# Phosphorus-doped crystals, with calculated density of states near the Fermi level and substitution energy

Calculated data: density of states near the Fermi level and substitution energy of 18 phosphorus-doped crystals. Method: PBE. Program: VASP.

| crystal | crystal structure | defect | DOS within 0.4 eV of the Fermi level (states/eV per atom) | substitution energy (eV) |
|---|---|---|---|---|
| Si2GeC | P6_3mc | P-doped, cell of 32 atoms | 0.19 | −0.761 |
| Y2C2IBr | – | P-doped, sheet, cell of 24 atoms | 0.27 | 3.141 |
| TiB | Pnma | P-doped, cell of 32 atoms | 0.52 | −0.589 |
| PdPtTe2Se2 | Pm | P-doped, cell of 24 atoms | 0.36 | 0.455 |
| CuAgAs2Te2 | Pmn2_1 | P-doped, cell of 24 atoms | 0.26 | 0.375 |
| Sc2Nb2BC | Cm | P-doped, cell of 24 atoms | 0.62 | −0.644 |
| TaSiC2 | P6_3mc | P-doped, cell of 48 atoms | 0.29 | 0.577 |
| YSe | rock salt | P-doped, cell of 32 atoms | 0.51 | −0.304 |
| BaRu2As2 | I4/mmm | P-doped, cell of 25 atoms | 0.41 | −0.681 |
| CoPdO2 | R-3m | P-doped, cell of 28 atoms | 0.52 | 2.888 |
| Zr4HfC2N3 | Cm | P-doped, cell of 30 atoms | 0.27 | 1.203 |
| HfTa3C4 | R-3m | P-doped, +3% biaxial strain in the (111) plane, cell of 32 atoms | 0.32 | 1.086 |
| Si3GeSn2C4 | P3m1 | P-doped, cell of 40 atoms | 0.11 | −0.638 |
| Hf3CN2 | P-3m1 | P-doped, cell of 24 atoms | 0.29 | 1.824 |
| Hf3TiC4 | R-3m | P-doped, cell of 32 atoms | 0.17 | 0.260 |
| Si5C | P3m1 | P-doped, cell of 24 atoms | 0.11 | −2.050 |
| PtIrO4 | P-42_1m | P-doped, cell of 24 atoms | 0.53 | 1.694 |
| FeReAs | P-62m | P-doped, cell of 27 atoms | 0.79 | −1.523 |

For substitution energy, the top value is 3.141 eV, for P-doped Y2C2IBr. The bottom value is −2.050 eV, for P-doped Si5C. Density of states near the Fermi level says little about substitution energy in this set. No clear pattern shows. The density of states near the Fermi level is almost equal for P-doped TiB (0.52 states/eV per atom) and P-doped PtIrO4 (0.53 states/eV per atom). The substitution energy is not: −0.589 eV against 1.694 eV.

Neutral defects only. Atoms added or removed come from or go to the pure elements.